Exercise: band gaps across crystals that contain nitrogen

Using Quantum ESPRESSO 7.5 with PBE+D2, band gaps were computed for 14 crystals that contain nitrogen, and these values make up the table below. The crystal structures used here had previously been relaxed with PBE. The mean atomic mass is not a calculated result: it follows directly from the formula.

| crystal | structure | mean atomic mass (u) | band gap (eV) |
|---|---|---|---|
| B2PN | R3m | 17 | 0.342 |
| B6P5N | P31m | 19 | 0.899 |
| Al2PN | R3m | 25 | 0.000 |
| SiGeN2O | Cm | 29 | 3.420 |
| GaN | NiAs type | 42 | 1.090 |
| NaCuMoN2 | P-4m2 | 42 | 0.000 |
| Nb2SiN3 | P-3m1 | 43 | 0.000 |
| YSc2InN4 | R3m | 44 | 0.796 |
| VMoN2 | P-6m2 | 44 | 0.000 |
| TiNb2N3 | P-3m1 | 46 | 0.000 |
| Sr2NF | R-3m | 52 | 1.466 |
| Sr2NCl | R-3m | 56 | 1.946 |
| RuMoN2 | P-6m2 | 56 | 0.000 |
| B6Sb5N | P31m | 57 | 0.380 |

Averaged over the 3 crystals that contain molybdenum, the band gap comes to 0.000 eV, compared with 0.940 eV for the rest. For this set, knowing band gap tells us little about mean atomic mass.

With PBE+D2, calculated band gaps usually come out smaller than the measured values.